The 15 crystals of space group R3m that contain sulfur in this table are compared by elastic constant C33, elastic constant C44, mean nearest-neighbour distance and elastic constant C12. The calculations used PET-MAD-S 1.6+D3(BJ) and were run in UPET.

| crystal | C33 (GPa) | C44 (GPa) | mean nearest-neighbour distance (Å) | C12 (GPa) |
|---|---|---|---|---|
| In4TeSe2S | 39 | 10.1 | 2.6655 | 22.5 |
| NaGaTeS | 44 | 1.9 | 2.4060 | 25.6 |
| Bi3SbS6 | 45 | 20.4 | 2.7513 | 28.0 |
| KGaTeS | 59 | 18.6 | 2.4829 | 16.9 |
| LiGaTeS | 64 | 10.5 | 2.3523 | 28.4 |
| GaAgTeS | 76 | 8.2 | 2.3893 | 44.5 |
| Hg7Se3S4 | 81 | 10.2 | 2.5869 | 46.9 |
| Cd7Se3S4 | 86 | 12.4 | 2.5608 | 50.3 |
| Mg7Se3S4 | 87 | 16.1 | 2.4697 | 44.8 |
| Cd7Se2S5 | 89 | 12.4 | 2.5508 | 49.4 |
| MgZn4Se2S3 | 126 | 23.5 | 2.3564 | 51.8 |
| Zn4HgSe2S3 | 130 | 22.5 | 2.3660 | 51.2 |
| MgZn4SeS4 | 131 | 22.4 | 2.3519 | 52.9 |
| ZnS | 145 | 28.1 | 2.3219 | 58.6 |
| Zn3Be2SeS4 | 172 | 36.2 | 2.1983 | 56.1 |

Of the crystals listed, Bi3SbS6 has the largest mean nearest-neighbour distance, 2.7513 Å, and Zn3Be2SeS4 has the smallest, 2.1983 Å. Crystals with a larger mean nearest-neighbour distance tend to have a lower elastic constant C33.

The tendency does not hold for Hg7Se3S4 and NaGaTeS. The mean nearest-neighbour distance of Hg7Se3S4, 2.5869 Å, is larger than that of NaGaTeS, 2.4060 Å, but its elastic constant C33, 81 GPa, is higher than the 44 GPa of NaGaTeS. The mean nearest-neighbour distance hardly differs between LiGaTeS and MgZn4Se2S3, 2.3523 Å against 2.3564 Å, whereas the elastic constant C33 differs clearly, 64 GPa against 126 GPa. In the series LiGaTeS 2.3523 Å, NaGaTeS 2.4060 Å, KGaTeS 2.4829 Å, one element is replaced at each step by the next element down its group, and the mean nearest-neighbour distance increases every time.